## Effective hole mass and minimum direct gap for crystals that contain magnesium

This table collects 17 crystals that contain magnesium together with their effective hole mass and minimum direct gap. The values come from calculations with mBJ, run in VASP. Keep in mind that the structures were first relaxed with PBEsol, and only then were the values calculated with another method.

\begin{tabular}{lrrr}
\hline
crystal & structure & hole mass (mₑ) & minimum direct gap (eV) \\
\hline
MgAl2C2 & P-3m1 & 0.65 & 3.71 \\
MgZnAs2O7 & C2 & 4.20 & 4.63 \\
BaMg2As2 & P-3m1 & 0.37 & 2.32 \\
CaMg2Sb2 & P-3m1 & 0.27 & 1.96 \\
Mg5ZnSe6 & Cmmm & 0.59 & 1.92 \\
MgGeSeS & R3m & 0.73 & 1.69 \\
Mg2SiGeO6 & R3 & 2.62 & 6.76 \\
Mg2Zn3CdS6 & P3m1 & 0.83 & 3.34 \\
MgTiO3 & R3m & 1.68 & 4.54 \\
Mg3Ti2O7 & Cmc2\_1 & 1.32 & 3.92 \\
MgCdSn2O6 & R3 & 2.53 & 3.71 \\
MgGeO2 & R-3m & 0.67 & 2.42 \\
MgSeO4 & Cmcm & 2.54 & 5.54 \\
Mg2ZnCdSe4 & P4mm & 0.51 & 1.67 \\
MgZn2CdO4 & P3m1 & 1.29 & 1.84 \\
MgPbS2 & P3m1 & 0.75 & 2.45 \\
Mg2Zn3CdSe6 & P3m1 & 0.63 & 2.51 \\
\hline
\end{tabular}

- There is a tendency here: a larger minimum direct gap usually goes along with a larger effective hole mass.
- Mg2Zn3CdSe6 and MgZn2CdO4 go against this. With 2.51 eV, Mg2Zn3CdSe6 has the larger minimum direct gap (for MgZn2CdO4 it is 1.84 eV), but the effective hole mass of Mg2Zn3CdSe6, 0.63 mₑ, is smaller than that of MgZn2CdO4, 1.29 mₑ.
- MgZnAs2O7 and MgTiO3 are close in minimum direct gap, 4.63 eV against 4.54 eV, yet they differ clearly in effective hole mass, 4.20 mₑ against 1.68 mₑ.
- The largest minimum direct gap belongs to Mg2SiGeO6 (6.76 eV), and the smallest to Mg2ZnCdSe4 (1.67 eV).

Keep in mind that calculations like these don't tell us whether all of these crystals can actually be made. Some of them exist only on paper.